This table holds 13 films that contain phosphorus. The mean nearest-neighbour distance, band gap and electron affinity shown for each were calculated with PBE in Quantum ESPRESSO 7.5.

```json
[
  {"crystal": "GaInAsP(010)", "crystal structure": "Pmc2_1", "film": "7.2 Å", "mean nearest-neighbour distance (Å)": 2.4981, "band gap (eV)": 1.080, "electron affinity (eV)": 3.78},
  {"crystal": "BP(10-10)", "crystal structure": "wurtzite", "film": "13.9 Å", "mean nearest-neighbour distance (Å)": 1.9292, "band gap (eV)": 0.514, "electron affinity (eV)": 4.45},
  {"crystal": "SrZnPF(100)", "crystal structure": "P4/nmm", "film": "4.0 Å", "mean nearest-neighbour distance (Å)": 2.3790, "band gap (eV)": 1.276, "electron affinity (eV)": 3.17},
  {"crystal": "RuP4(001)", "crystal structure": "P-1", "film": "11.7 Å", "mean nearest-neighbour distance (Å)": 2.2300, "band gap (eV)": 0.251, "electron affinity (eV)": 4.72},
  {"crystal": "Al2Ga3P5(100)", "crystal structure": "I-4m2", "film": "3.9 Å", "mean nearest-neighbour distance (Å)": 2.3070, "band gap (eV)": 2.043, "electron affinity (eV)": 3.74},
  {"crystal": "In2B2P3N(11-20)", "crystal structure": "–", "film": "7 Å, N at the surface", "mean nearest-neighbour distance (Å)": 1.9118, "band gap (eV)": 0.806, "electron affinity (eV)": 3.80},
  {"crystal": "Al2In2SbP3(11-20)", "crystal structure": "–", "film": "8 Å, Sb at the surface", "mean nearest-neighbour distance (Å)": 2.4332, "band gap (eV)": 1.350, "electron affinity (eV)": 3.78},
  {"crystal": "Ga2BiP(11-20)", "crystal structure": "R3m", "film": "4.2 Å", "mean nearest-neighbour distance (Å)": 2.4352, "band gap (eV)": 1.283, "electron affinity (eV)": 3.64},
  {"crystal": "In5As2P3(100)", "crystal structure": "I-4m2", "film": "6.4 Å", "mean nearest-neighbour distance (Å)": 2.5976, "band gap (eV)": 0.564, "electron affinity (eV)": 4.44},
  {"crystal": "Al3As2P(010)", "crystal structure": "Imm2", "film": "12.0 Å", "mean nearest-neighbour distance (Å)": 2.4080, "band gap (eV)": 1.087, "electron affinity (eV)": 4.31},
  {"crystal": "Al4AsP3(11-20)", "crystal structure": "R3m", "film": "3.9 Å", "mean nearest-neighbour distance (Å)": 2.3196, "band gap (eV)": 2.190, "electron affinity (eV)": 3.74},
  {"crystal": "AlGa2B2P5(11-20)", "crystal structure": "R3m", "film": "7.2 Å", "mean nearest-neighbour distance (Å)": 2.1359, "band gap (eV)": 0.972, "electron affinity (eV)": 4.38},
  {"crystal": "Ca2PI(11-20)", "crystal structure": "R-3m", "film": "8.6 Å", "mean nearest-neighbour distance (Å)": 2.8765, "band gap (eV)": 1.494, "electron affinity (eV)": 2.40}
]
```

No crystal in the table has an electron affinity above that of RuP4(001) (4.72 eV) or below that of Ca2PI(11-20) (2.40 eV). I see a tendency for electron affinity and band gap to move in opposite directions, with some exceptions. Not every pair fits. The band gap of Al2Ga3P5(100) is larger than that of SrZnPF(100) (2.043 eV against 1.276 eV), although the electron affinity of Al2Ga3P5(100) is larger (3.74 eV against 3.17 eV). Al4AsP3(11-20) and Ca2PI(11-20) do not follow the tendency either: Al4AsP3(11-20) has the larger electron affinity (3.74 eV against 2.40 eV), yet its band gap is larger (2.190 eV against 1.494 eV). A similar electron affinity does not guarantee a similar band gap. For GaInAsP(010) I get 3.78 eV and 1.080 eV, for Al4AsP3(11-20) 3.74 eV and 2.190 eV.